Point defects in crystals that contain oxygen: maximum gap near the Fermi level and maximum shift of a host atom

The maximum gap near the Fermi level and maximum shift of a host atom shown for these 13 point defects in crystals that contain oxygen come from PBE calculations run in Quantum ESPRESSO.

| crystal | crystal structure | defect | max. gap near the Fermi level (eV) | max. shift of a host atom (Å) |
|---|---|---|---|---|
| SiO2 | P3_121 | Si vacancy, cell of 26 atoms | 4.077 | 0.5 |
| Al2O3 | R3m | Al vacancy (6-fold site), cell of 34 atoms | 3.992 | 0.3 |
| ZrHf3O8 | P2/m | Zr-on-Hf antisite (site 2 of 2), cell of 24 atoms | 3.703 | 0.0 |
| ScAlGa2O6 | Cm | O vacancy (next to 1 Ga and 2 Sc), cell of 29 atoms | 2.610 | 1.1 |
| HfTiO4 | Pc | O vacancy (site 1 of 4), cell of 23 atoms | 2.282 | 0.1 |
| HfO2 | P2_1/c | O vacancy (4-fold site), cell of 23 atoms | 2.146 | 0.1 |
| MgZnO2 | Pmn2_1 | Mg vacancy, +0.8% biaxial strain in the (001) plane, cell of 31 atoms | 1.992 | 0.4 |
| Ga4GeO8 | C2/m | Ga vacancy (6-fold site), cell of 25 atoms | 1.914 | 0.3 |
| GaIn2BiO6 | R3 | Bi-on-In antisite (site 1 of 2), cell of 30 atoms | 1.853 | 0.2 |
| NbSbO5 | Cc | O vacancy (next to 1 Nb and 2 Sb), cell of 27 atoms | 1.440 | 0.4 |
| Au2O3 | Fdd2 | O vacancy (2-fold site), cell of 29 atoms | 0.582 | 0.2 |
| PbGeO3 | R3c | Ge vacancy, cell of 29 atoms | 0.478 | 0.7 |
| GaInCu2O4 | Pmma | Ga vacancy, cell of 31 atoms | 0.282 | 0.2 |

The maximum shift of a host atom does not follow the maximum gap near the Fermi level in any clear way here. The 3 crystals that contain hafnium have a mean maximum shift of a host atom of 0.1 Å. The others average 0.4 Å. At 1.1 Å, the maximum shift of a host atom of the O vacancy in ScAlGa2O6 is the largest in the table. That of the Zr-on-Hf antisite in ZrHf3O8, at 0.0 Å, is the smallest.